**Calculated gap between filled and empty levels and defect formation energy of point defects in crystals that contain selenium**

This table covers 15 point defects in crystals that contain selenium. The columns give gap between filled and empty levels and defect formation energy, calculated with PBEsol in GPAW.

| crystal | crystal structure | defect | gap between filled and empty levels (eV) | defect formation energy (eV) |
|---|---|---|---|---|
| Ge2SnTe2Se | P3m1 | Te interstitial, cell of 25 atoms | 0.000 | 2.6 |
| PtSnSe4 | – | Pt vacancy, sheet, cell of 35 atoms | 0.000 | 4.3 |
| CaSe | rock salt | Ca vacancy, cell of 31 atoms | 0.000 | 2.6 |
| Zn3Cd3SeS5 | P3m1 | Zn vacancy (next to 3 S and 1 Se), cell of 35 atoms | 0.000 | 3.8 |
| Mg2Zn4Te3Se3 | P3m1 | Mg interstitial, cell of 37 atoms | 0.367 | 1.0 |
| Sb2Te2Se | – | Te-on-Se antisite, sheet, cell of 35 atoms | 0.776 | 0.2 |
| Ga2SeS | – | S-on-Se antisite, sheet, cell of 32 atoms | 2.156 | -0.2 |
| Cd2AsPSe6 | – | Se-on-Cd antisite (site 2 of 2), sheet, cell of 30 atoms | 0.688 | 2.4 |
| MgSe3N | – | Mg vacancy, sheet, cell of 29 atoms | 0.000 | 3.1 |
| InCuSe2 | I-42d | Cu-on-In antisite, cell of 32 atoms | 0.000 | 1.1 |
| LaTlSe2 | R-3m | Se-on-Tl antisite, cell of 28 atoms | 0.265 | 3.1 |
| Sb2Se3 | – | Se vacancy (3-fold site), sheet, cell of 34 atoms | 0.364 | 1.3 |
| Cd4SeS3 | P3m1 | Se-on-S antisite (site 2 of 3), cell of 32 atoms | 0.725 | 0.2 |
| Zn2Hg3Te4Se | R3m | Se-on-Hg antisite (site 2 of 3), cell of 30 atoms | 0.183 | 1.5 |
| SnPb4TeSe4 | R3m | Sn-on-Se antisite (site 4 of 4), cell of 30 atoms | 0.000 | 2.1 |

Where the defect formation energy is higher, the gap between filled and empty levels is mostly smaller. Compare the Se-on-Tl antisite in LaTlSe2 and the Cu-on-In antisite in InCuSe2. For the Se-on-Tl antisite in LaTlSe2, the defect formation energy is 3.1 eV, for the Cu-on-In antisite in InCuSe2 it is 1.1 eV. So the defect formation energy of the Se-on-Tl antisite in LaTlSe2 is higher. But the gap between filled and empty levels of the Se-on-Tl antisite in LaTlSe2, 0.265 eV, is larger than that of the Cu-on-In antisite in InCuSe2, 0.000 eV. 3 crystals contain sulfur. Their mean gap between filled and empty levels is 0.960 eV. For the others it is 0.220 eV.